Crystals that contain tellurium: calculated volume per atom, density and minimum direct gap

For 11 crystals that contain tellurium, the volume per atom, density and minimum direct gap were calculated with PBE+D3 using GPAW, and the results are given below. The mean atomic mass requires no calculation beyond the formula itself.

| crystal | structure | volume per atom (Å³) | density (g/cm³) | mean atomic mass (u) | minimum direct gap (eV) |
|---|---|---|---|---|---|
| GaIn3TeSe3 | P3m1 | 30.185 | 5.4 | 97 | 0.2 |
| Pb2TeSe | P-4m2 | 43.747 | 5.9 | 155 | 0.8 |
| InTe | P6_3/mmc | 36.149 | 5.6 | 121 | 0.2 |
| Bi2Te3 | R-3m | 34.340 | 7.7 | 160 | 0.2 |
| Zn2TeSe | P-4m2 | 25.376 | 5.5 | 84 | 1.0 |
| Cd2TeSe | P-4m2 | 31.288 | 5.7 | 108 | 0.5 |
| Ga3InTe4 | P3m1 | 32.232 | 5.4 | 104 | 0.2 |
| AlGaTe2 | P3m1 | 31.297 | 4.7 | 88 | 0.9 |
| BeCd2Te3 | P3m1 | 30.235 | 5.6 | 103 | 1.2 |
| CdTe | P6_422 | 30.575 | 6.5 | 120 | 0.4 |
| Cd2PbTe3 | P3m1 | 38.260 | 5.9 | 136 | 1.2 |

Crystals with a higher mean atomic mass mostly have a larger volume per atom as well, though not without exception. Bi2Te3 has a higher mean atomic mass than Cd2PbTe3 (160 u against 136 u), yet its volume per atom is smaller: 34.340 Å³ against 38.260 Å³. The largest volume per atom in the table belongs to Pb2TeSe (43.747 Å³), the smallest to Zn2TeSe (25.376 Å³).